**Computed minimum direct gaps for crystals that contain boron**

Using LDA in FLEUR, we computed the minimum direct gaps of 13 crystals that contain boron. The table summarizes what came out. Keep in mind that the geometries come from an earlier relaxation with rev-vdW-DF2. Unlike the other columns, the mean atomic mass needs no calculation, since the formula alone determines it.

| crystal | minimum direct gap (eV) | mean atomic mass (u) |
|---|---|---|
| BN (wurtzite) | 8.1 | 12.4 |
| BN (NiAs type) | 5.2 | 12.4 |
| BN (R3m) | 4.5 | 12.4 |
| BN (Fmm2) | 4.4 | 12.4 |
| BN (P-6m2) | 4.3 | 12.4 |
| BN (P6_3/mmc) | 3.4 | 12.4 |
| AlB2N3 (P6_3/mcm) | 2.9 | 15.1 |
| ScBN2 (R3m) | 2.5 | 20.9 |
| BAsN2 (R3m) | 1.4 | 28.4 |
| BP (P-6m2) | 0.7 | 20.9 |
| BAs (P-6m2) | 0.6 | 42.9 |
| B2AsN (P-6m2) | 0.5 | 27.6 |
| B2SbN3 (P6_3/mcm) | 0.5 | 30.9 |

A clean group trend appears in BN (P-6m2) 4.3 eV, BP 0.7 eV, BAs 0.6 eV: as one element moves down its group, the minimum direct gap falls step by step. The table shows an inverse tendency between minimum direct gap and mean atomic mass. A larger minimum direct gap mostly comes with a lower mean atomic mass. When BAs and B2AsN are compared, the tendency is reversed: BAs has the larger minimum direct gap, 0.6 eV against 0.5 eV, yet its mean atomic mass is higher, 42.9 u against 27.6 u. For the 3 crystals that contain arsenic, the mean minimum direct gap comes to 0.8 eV. For all others it comes to 3.6 eV.